## Computed net spin moment per atom and volume per atom for a set of crystals that contain manganese

Calculated net spin moment per atom and volume per atom are given below for 8 crystals that contain manganese. All values were obtained with PBEsol using VASP 6.6.1.

| crystal | net moment per atom (μB) | volume per atom (Å³) |
|---|---|---|
| Mn4AlInB4 (Cmmm) | 0.1 | 9.59 |
| MnFeNi9Pt (Amm2) | 1.0 | 11.06 |
| Th2MnN3 (Immm) | 0.0 | 13.91 |
| TiMn2Ga5 (I4/mmm) | 0.6 | 13.91 |
| MnInCdCu (P4mm) | 0.8 | 16.25 |
| Mn3Se2S (C2/m) | 0.0 | 17.66 |
| MnZn4 (Im-3m) | 0.0 | 18.00 |
| Cs2MnS2 (Ibam) | 1.0 | 31.69 |

Of the crystals listed, Cs2MnS2 has the largest volume per atom (31.69 Å³) and Mn4AlInB4 the smallest (9.59 Å³). Knowing the volume per atom of a crystal in this set gives little indication of its net spin moment per atom.